# Computed density, band gap and mean nearest-neighbour distance of selected crystals that contain sodium

Here we collect calculated density, band gap and mean nearest-neighbour distance for 16 crystals that contain sodium. The calculations used PBEsol+D3(BJ) and were run in SIESTA.

```json
[
  {"crystal": "Cs2NaBiF6 (Fm-3m)", "density (g/cm³)": 5.521, "band gap (eV)": 4.982, "mean nearest-neighbour distance (Å)": 2.44},
  {"crystal": "NaCdHBr2 (Pmmm)", "density (g/cm³)": 4.660, "band gap (eV)": 1.459, "mean nearest-neighbour distance (Å)": 2.50},
  {"crystal": "Ba2Na2H3F3 (P-4m2)", "density (g/cm³)": 4.418, "band gap (eV)": 3.377, "mean nearest-neighbour distance (Å)": 2.22},
  {"crystal": "Cs2NaLaCl6 (Fm-3m)", "density (g/cm³)": 3.446, "band gap (eV)": 5.027, "mean nearest-neighbour distance (Å)": 2.88},
  {"crystal": "NaMgHBr2 (Pmmm)", "density (g/cm³)": 3.421, "band gap (eV)": 3.787, "mean nearest-neighbour distance (Å)": 2.45},
  {"crystal": "Na4SnO3 (Cc)", "density (g/cm³)": 3.369, "band gap (eV)": 1.882, "mean nearest-neighbour distance (Å)": 2.17},
  {"crystal": "Na2La2NCl5 (I4/mmm)", "density (g/cm³)": 3.295, "band gap (eV)": 0.000, "mean nearest-neighbour distance (Å)": 2.72},
  {"crystal": "Na2BrCl (P4/mmm)", "density (g/cm³)": 2.931, "band gap (eV)": 4.759, "mean nearest-neighbour distance (Å)": 2.84},
  {"crystal": "KNaSe (half-Heusler)", "density (g/cm³)": 2.596, "band gap (eV)": 2.266, "mean nearest-neighbour distance (Å)": 3.08},
  {"crystal": "Na2MgSeS (I2_12_12_1)", "density (g/cm³)": 2.405, "band gap (eV)": 2.606, "mean nearest-neighbour distance (Å)": 2.63},
  {"crystal": "NaCl (rock salt)", "density (g/cm³)": 2.317, "band gap (eV)": 5.314, "mean nearest-neighbour distance (Å)": 2.76},
  {"crystal": "Na3LiS4 (P3m1)", "density (g/cm³)": 2.197, "band gap (eV)": 1.133, "mean nearest-neighbour distance (Å)": 2.47},
  {"crystal": "NaLi3O2 (Pn-3m)", "density (g/cm³)": 2.185, "band gap (eV)": 3.983, "mean nearest-neighbour distance (Å)": 2.11},
  {"crystal": "Na2O (rutile)", "density (g/cm³)": 2.152, "band gap (eV)": 1.090, "mean nearest-neighbour distance (Å)": 2.25},
  {"crystal": "Na4Mg2SeS3 (Fmm2)", "density (g/cm³)": 2.151, "band gap (eV)": 2.746, "mean nearest-neighbour distance (Å)": 2.62},
  {"crystal": "Na2S (antifluorite)", "density (g/cm³)": 1.967, "band gap (eV)": 2.658, "mean nearest-neighbour distance (Å)": 2.78}
]
```

- The mean nearest-neighbour distance ranges from 2.11 Å for NaLi3O2 to 3.08 Å for KNaSe.
- Knowing the mean nearest-neighbour distance of a crystal in this table tells you little about its band gap.
- Compare NaCl and Na2S. Their mean nearest-neighbour distances are almost equal, 2.76 Å and 2.78 Å, while the band gap is 5.314 eV for NaCl and 2.658 eV for Na2S.